Calculated density of states near the Fermi level and formation energy of crystals of space group C2/m

We calculated the density of states near the Fermi level and formation energy for 6 crystals of space group C2/m and collected the results in the table below. The method was PBEsol, and the program was GPAW. Note for beginners: the mean atomic mass was obtained from the chemical formula alone, not from the calculations.

```
crystal    mean atomic mass (u)  DOS within 0.2 eV of the Fermi level (states/eV per atom)  formation energy (eV/atom)
Zr4ZnPt                     104                                                      0.701                     -0.4550
W5Mo2                       159                                                      0.504                     -0.0010
TiTa2CrW2                   138                                                      0.444                     -0.0562
Ni4SiGe                      56                                                      0.387                     -0.3044
Al2CuB6                      20                                                      0.184                      0.0278
SiGeC                        38                                                      0.087                      0.3659
```

As a rule, a higher formation energy went along with a lower density of states near the Fermi level in this table. The rule was a tendency, and it had exceptions. The trend did not hold for every pair. W5Mo2 had the higher formation energy (-0.0010 eV/atom against -0.3044 eV/atom), yet its density of states near the Fermi level (0.504 states/eV per atom) was higher than that of Ni4SiGe (0.387 states/eV per atom). The highest density of states near the Fermi level in the table belonged to Zr4ZnPt, with 0.701 states/eV per atom, and the lowest to SiGeC, with 0.087 states/eV per atom.